This table contains the elastic constant C11 and maximum zone-centre phonon frequency without LO shift of 12 crystals of four elements. All values were obtained from calculations with PBEsol in VASP 6.6.1.

```
crystal      structure  C11 (GPa)  max. phonon at Γ, no LO shift (cm⁻¹)
LuNbSi2O8        I-4m2     410.08                                1051.9
ScAlInN3          P3m1     405.03                                 662.1
YSc2AlN4        P4/mmm     377.68                                 775.4
Mg2TiSiO6           R3     372.77                                 719.1
K2NbBiO6         Fm-3m     336.81                                 801.4
ZrPbSeO2        P4/mmm     298.98                                 410.6
AlGa2P2N          P3m1     156.82                                 579.7
CaMgZnO3          P3m1     154.15                                 587.0
Al2Ga2SbAs3      P-4m2     121.97                                 369.3
Zn2BeSe2S         P3m1     117.07                                 528.2
Al6Sb3As2P        P3m1     113.35                                 420.7
LuYMgAl          F-43m      82.48                                 243.2
```

As a general tendency, rather than a rule, the crystals with a higher elastic constant C11 are also those with a higher maximum zone-centre phonon frequency without LO shift. Compared with K2NbBiO6, ScAlInN3 has the higher elastic constant C11 (405.03 GPa against 336.81 GPa) and nevertheless the lower maximum zone-centre phonon frequency without LO shift (662.1 cm⁻¹ against 801.4 cm⁻¹), contrary to the tendency. The same irregularity appears for ZrPbSeO2 relative to CaMgZnO3. Here ZrPbSeO2 has the higher elastic constant C11 of the two, with 298.98 GPa against 154.15 GPa, and yet its maximum zone-centre phonon frequency without LO shift is lower, amounting to 410.6 cm⁻¹ as against 587.0 cm⁻¹ for CaMgZnO3. With values of 410.08 GPa and 405.03 GPa, LuNbSi2O8 and ScAlInN3 are nearly alike in elastic constant C11, whereas their maximum zone-centre phonon frequency without LO shift of 1051.9 cm⁻¹ and 662.1 cm⁻¹ sets them clearly apart.